Below are the distance to the site's neighbours, change in volume per atom, substitution energy and density of states near the Fermi level of 10 point defects in crystals that contain selenium. All values come from calculations with PBE+D3(BJ) in VASP 6.6.1.

| crystal | crystal structure | defect | mean distance to neighbours (Å) | change in volume (%) | substitution energy (eV) | DOS within 0.4 eV of the Fermi level (states/eV per atom) |
|---|---|---|---|---|---|---|
| TaBiSe4 | P-6m2 | Pb-doped, −1.5% biaxial strain in the (0001) plane, cell of 24 atoms | 2.91 | 0.6 | 0.19 | 0.67 |
| HfTeSe | P3m1 | Br-doped, cell of 27 atoms | 2.80 | 0.6 | -0.03 | 0.25 |
| Pb2Se2C | I-4m2 | As-doped, cell of 25 atoms | 2.80 | 3.5 | -2.57 | 0.28 |
| TiMoSe4 | P-6m2 | In-doped, cell of 24 atoms | 2.71 | 3.8 | 3.93 | 0.61 |
| TaNbTe2Se2 | P-6m2 | Ga-doped, cell of 24 atoms | 2.68 | 1.2 | 3.06 | 0.73 |
| Hf2Te2SeS | P3m1 | As-doped, cell of 24 atoms | 2.62 | 0.0 | 2.02 | 0.22 |
| Zr2Pt3Se8S2 | P-3m1 | P-doped, cell of 45 atoms | 2.56 | -1.2 | 1.84 | 0.19 |
| AuSe | C2/m | Cl-doped, cell of 36 atoms | 2.50 | 0.2 | 0.26 | 0.22 |
| TaMoSe2S2 | P-6m2 | Cl-doped, −3% biaxial strain in the (0001) plane, cell of 24 atoms | 2.48 | -0.7 | 0.93 | 0.57 |
| Pt2Se3S | P3m1 | P-doped, cell of 24 atoms | 2.43 | -0.6 | 0.26 | 0.23 |

Of the crystals in the table, Pb-doped TaBiSe4 has the largest distance to the site's neighbours (2.91 Å) and P-doped Pt2Se3S has the smallest distance to the site's neighbours (2.43 Å). Crystals with a larger distance to the site's neighbours tend to have a larger change in volume per atom as well, though not without exception.

Not every pair follows the tendency. Pb-doped TaBiSe4 has the larger distance to the site's neighbours (2.91 Å, compared with 2.71 Å for In-doped TiMoSe4), yet its change in volume per atom is smaller (0.6 %, compared with 3.8 %). A mean distance to the site's neighbours of 2.52 Å is found for the 4 crystals that contain sulfur, against 2.73 Å for the remaining ones. The energies are for neutral defects, where atoms are exchanged with the pure elements.